For 11 crystals that contain nickel, the maximum atomic spin moment, formation energy and volume per atom were calculated with PBE+U, using VASP, and the results are collected in the table. The mean atomic mass is given for reference and is obtained from the formula alone.

```
crystal      structure  mean atomic mass (u)  max. spin moment of an atom (μB)  formation energy (eV/atom)  volume per atom (Å³)
Sr3Ni2O5            Cm                  46.0                              1.76                       -2.22                 14.68
NaLuNi2F8         I422                  38.9                              1.84                       -3.11                 12.23
Lu2NiSi4O12       C2/m                  37.5                              1.82                       -3.31                 12.25
RbFeNiF6          C2/c                  34.9                              4.42                       -2.69                 15.76
Rb2V4Ni2O13       C2/m                  33.3                              1.78                       -2.12                 12.94
ZnCr3NiO8       Cmc2_1                  31.4                              2.28                       -1.83                 10.84
Na4Ti3NiO8        R-3m                  26.4                              1.77                       -2.59                 10.85
CaNi2B2O6        I-42m                  25.0                              1.77                       -2.37                 12.12
NaAlNiF6          P321                  24.7                              1.86                       -3.17                 11.56
Ni4B6O15            R3                  21.6                              1.63                       -2.05                 11.12
MnNiB3O7          Cmme                  21.5                              4.69                       -2.29                  8.65
```

No crystal here exceeds RbFeNiF6 in volume per atom, which reaches 15.76 Å³, and none falls below MnNiB3O7, which comes to 8.65 Å³. The mean atomic mass and the volume per atom move mostly in the same direction: a higher mean atomic mass usually goes with a larger volume per atom. Compare ZnCr3NiO8 with NaAlNiF6: although ZnCr3NiO8 has the higher mean atomic mass, 31.4 u as opposed to 24.7 u, its volume per atom (10.84 Å³) is smaller than that of NaAlNiF6 (11.56 Å³). Likewise, the mean atomic mass of NaLuNi2F8 is higher than that of RbFeNiF6, with 38.9 u against 34.9 u, while the volume per atom of NaLuNi2F8 is smaller, at 12.23 Å³ against 15.76 Å³. Averaged over the 3 crystals that contain boron, the volume per atom is 10.63 Å³, and over the remaining ones it is 12.64 Å³.